**Calculated density of states near the Fermi level and work function of films that contain tin**

The following data cover 15 films that contain tin. Their density of states near the Fermi level and work function were calculated with PBE, using GPAW 26.7.0 with local orbitals.

| crystal | crystal structure | film | DOS within 0.2 eV of the Fermi level (states/eV per atom) | work function (eV) |
|---|---|---|---|---|
| Ag3Sn(100) | Pmmn | 7.3 Å | 0.321 | 4.41 |
| CuAuSnBi(11-20) | P3m1 | 4.4 Å | 0.363 | 4.14 |
| Au3Sn8Sb4(001) | – | 10 Å, Sb at the surface | 0.391 | 3.99 |
| In4Au3Sn8(001) | – | 10 Å, In at the surface | 0.421 | 3.81 |
| AuPdSn2(11-20) | P-3m1 | 4.2 Å | 0.447 | 4.22 |
| Si3Ge2SnC2(11-20) | P3m1 | 5.5 Å | 0.457 | 4.64 |
| CuAuSn2(11-20) | P-3m1 | 8.6 Å | 0.477 | 4.26 |
| AuSn4(001) | – | 10 Å, Sn at the surface | 0.486 | 4.19 |
| Au3Sn8Pb4(001) | – | 10 Å, Pb at the surface | 0.511 | 3.77 |
| Y2GaAu2Sn(10-10) | – | 8 Å, Ga at the surface | 0.567 | 4.31 |
| TiSnAs2Te2(100) | Imm2 | 5.5 Å | 0.585 | 4.60 |
| Sn2Bi3(11-20) | – | 12 Å, Sn at the surface | 0.615 | 3.87 |
| TiSiSn(001) | – | 7 Å, Sn at the surface | 0.639 | 4.04 |
| CoSn2(101) | I4/mcm | 8.3 Å | 0.745 | 4.15 |
| HfSn2(0001) | P6_222 | 7.7 Å | 0.939 | 4.05 |

In this table the density of states near the Fermi level and the work function show no clear relation. For the 8 crystals that contain gold, the density of states near the Fermi level averages 0.458 states/eV per atom. The remaining entries average 0.614 states/eV per atom. The values of density of states near the Fermi level span the interval between Ag3Sn(100), with 0.321 states/eV per atom, and HfSn2(0001), with 0.939 states/eV per atom.